For 15 crystals of two elements, the table gives the densities of states near the Fermi level. These are calculated values, obtained with LDA in FLEUR. Be aware that the structures were not relaxed with the same method. The relaxation was done earlier with r2SCAN. Unlike the other columns, the mean atomic mass comes from the formula alone and needs no calculation.

| crystal | DOS within 0.2 eV of the Fermi level (states/eV per atom) | mean atomic mass (u) |
|---|---|---|
| LaH3 (Fm-3m) | 0.0 | 35 |
| Fe2B (I4/mcm) | 0.9 | 41 |
| Ga4C (Pm-3m) | 0.4 | 58 |
| NiCu7 (Fm-3m) | 0.3 | 63 |
| NbNi3 (Pmmn) | 0.6 | 67 |
| CoMo (CsCl type) | 2.0 | 77 |
| MoSe2 (rutile) | 0.7 | 85 |
| IrS2 (rutile) | 1.0 | 85 |
| RhGe (Pnma) | 0.5 | 88 |
| GeSn (NiAs type) | 0.5 | 96 |
| GeSn (wurtzite) | 0.1 | 96 |
| Nb3Sn (Cu3Au type) | 1.0 | 99 |
| In6Pd (P4/mmm) | 0.5 | 114 |
| Pd2W (I4/mmm) | 0.7 | 132 |
| W2Ge (P-31m) | 0.5 | 147 |

The highest density of states near the Fermi level in the table belongs to CoMo, at 2.0 states/eV per atom. At the other end, LaH3 has the lowest density of states near the Fermi level, at 0.0 states/eV per atom. Within this table, the density of states near the Fermi level and the mean atomic mass look unrelated.